**Computed change in volume per atom and density of states near the Fermi level for point defects in crystals that contain cadmium**

What follows are the calculated change in volume per atom and density of states near the Fermi level of 8 point defects in crystals that contain cadmium. The method was r2SCAN, and the program was the unnamed code.

| crystal | crystal structure | defect | change in volume (%) | DOS within 0.4 eV of the Fermi level (states/eV per atom) |
|---|---|---|---|---|
| ZnCdO2 | R-3m | 25% Cl | 26.061 | 0.075 |
| Mg4CdTe4Se | R-3m | 6.25% Sb | 1.256 | 0.094 |
| CdO | rock salt | 3.7% As | 2.620 | 0.125 |
| Cd3SeS2 | P-3m1 | 5.56% Bi | 1.735 | 0.131 |
| Cd2SnSe2S | P3m1 | 25% Ga | -1.698 | 0.187 |
| CdCu2SnTe2Se2 | Fmm2 | As-doped, cell of 32 atoms | -1.523 | 0.277 |
| TiCdNi | P-62m | 11.1% Au | 0.629 | 0.890 |
| Th8Cd3Cu | P422 | Au-doped, cell of 24 atoms | -0.947 | 1.151 |

ZnCdO2 with 25% Cl has the largest change in volume per atom in the table. The smallest belongs to Cd2SnSe2S with 25% Ga. In most cases, the crystals with the higher density of states near the Fermi level show the smaller change in volume per atom. Compare TiCdNi with 11.1% Au with Cd2SnSe2S with 25% Ga. The density of states near the Fermi level is 0.890 states/eV per atom for TiCdNi with 11.1% Au and 0.187 states/eV per atom for Cd2SnSe2S with 25% Ga. The change in volume per atom is 0.629 % for TiCdNi with 11.1% Au and -1.698 % for Cd2SnSe2S with 25% Ga. So TiCdNi with 11.1% Au has the higher density of states near the Fermi level but the larger change in volume per atom.